For 11 crystals that contain chromium, the table gives the degree of spin polarisation near the Fermi level and net spin moment per atom as calculated with WC in SIESTA. The crystal structures had been relaxed with PBE beforehand. The mean atomic mass is not a calculated result. It follows from the formula.

```
crystal      structure  mean atomic mass (u)  degree of spin polarisation (%)  net moment per atom (μB)
CrSbN           P4/nmm                  62.6                            20.70                     0.036
CrHg2O4         I4/mmm                  73.9                            20.78                     0.144
BaSrCrBiSe6      F-43m                  96.0                            41.45                     0.256
SrCaCrBiSe6      F-43m                  86.2                            40.46                     0.262
SrCrCdBiSe6      F-43m                  93.5                            27.17                     0.263
SrCrPbBiSe6      F-43m                 103.0                            38.54                     0.267
TiCrO4            Cmmm                  27.3                           100.00                     0.333
ZrNbCrN3          I4mm                  46.4                             2.52                     0.401
ZrHfCrN3          I4mm                  60.6                             4.42                     0.454
CrGa4             Immm                  66.2                             2.98                     0.643
CrO2          P4_2/mnm                  28.0                           100.00                     0.667
```

The degree of spin polarisation near the Fermi level does not follow the net spin moment per atom in any evident way in this table. Of the crystals in the table, 3 contain oxygen. Their mean degree of spin polarisation near the Fermi level is 73.59 %, against 22.28 % for the remaining ones.